Listed below are 9 crystals of two elements together with their degree of spin polarisation near the Fermi level, density of states near the Fermi level and maximum atomic spin moment, each obtained from a PW91 calculation in VASP 6.6.1. Structural relaxation was carried out separately, with PBE, before the present calculations were run.

| crystal | structure | degree of spin polarisation (%) | DOS within 0.2 eV of the Fermi level (states/eV per atom) | max. spin moment of an atom (μB) |
|---|---|---|---|---|
| Ti3Mo | Fm-3m | 3.8 | 2.05 | 0.563 |
| CoRu | Cmmm | 2.5 | 1.42 | 0.788 |
| MnCo | C2/m | 16.1 | 1.65 | 2.059 |
| FeNi | R-3m | 57.6 | 0.93 | 2.504 |
| FeNi | C2/m | 63.9 | 0.96 | 2.559 |
| FeCo | P2_1/m | 68.0 | 0.95 | 2.576 |
| FeAu7 | Im-3m | 55.0 | 0.81 | 2.937 |
| FeCl2 | rutile | 100.0 | 1.21 | 3.521 |
| CrAu4 | I4/m | 29.7 | 0.51 | 3.568 |

In terms of density of states near the Fermi level, Ti3Mo (2.05 states/eV per atom) and CrAu4 (0.51 states/eV per atom) mark the two ends of the range. The density of states near the Fermi level and the maximum atomic spin moment broadly move in opposite directions: entries whose density of states near the Fermi level is higher mostly have a maximum atomic spin moment that is smaller. One departure from the trend involves FeCl2 and FeNi (R-3m). The density of states near the Fermi level is 1.21 states/eV per atom for FeCl2 and 0.93 states/eV per atom for FeNi (R-3m), whereas the maximum atomic spin moment is 3.521 μB and 2.504 μB respectively, so the maximum atomic spin moment of FeCl2 is larger despite its higher density of states near the Fermi level. Splitting the table, the 5 entries that contain iron average 0.97 states/eV per atom in density of states near the Fermi level, compared with 1.41 states/eV per atom for the others.